# Mean nearest-neighbour distance and formation energy in crystals of space group Pm-3m that contain boron from calculations

For 18 crystals of space group Pm-3m that contain boron, the mean nearest-neighbour distance and formation energy were calculated with PET-OMat-S. The calculations were done in UPET 0.3.1. The table shows the results. Unlike the other values, the mean atomic mass is not a result of the calculations. It is taken from the formula.

```
crystal  mean nearest-neighbour distance (Å)  mean atomic mass (u)  formation energy (eV/atom)
La3AlB                                2.8618                  90.9                     -0.0212
Gd3AlB                                2.7295                 101.9                     -0.1347
AlFe3B                                2.0598                  41.1                     -0.1467
La3InB                                2.8864                 108.5                     -0.1760
Sc3InB                                2.5397                  52.1                     -0.3942
Ti3AlB                                2.3112                  36.3                     -0.3991
CaB6                                  1.8666                  15.0                     -0.4013
SrB6                                  1.8987                  21.8                     -0.4414
GdB6                                  1.8344                  31.7                     -0.4519
NdB6                                  1.8483                  29.9                     -0.4689
CeB6                                  1.8353                  29.3                     -0.5048
Sc3PbB                                2.5358                  70.6                     -0.5178
LaB6                                  1.8585                  29.1                     -0.5524
Sc3BBi                                2.5399                  70.9                     -0.5558
Sc3SnB                                2.5210                  52.9                     -0.6101
YPd3B                                 2.3377                  83.8                     -0.6208
Ta3NbB4                               2.3021                  84.9                     -0.6573
YRh3B                                 2.2725                  81.7                     -0.7878
```

Crystals with a higher mean atomic mass tend to have a larger mean nearest-neighbour distance as well. This is a general trend and not a strict rule. The trend does not hold for Ta3NbB4 and Sc3InB. Ta3NbB4 has a mean atomic mass of 84.9 u, while Sc3InB has 52.1 u. However, Ta3NbB4 has a mean nearest-neighbour distance of 2.3021 Å, which is smaller than the 2.5397 Å of Sc3InB. Likewise, GdB6 and CaB6 go against the tendency. The mean atomic mass is higher for GdB6 (31.7 u) than for CaB6 (15.0 u). The mean nearest-neighbour distance of GdB6 (1.8344 Å) is nevertheless smaller than that of CaB6 (1.8666 Å).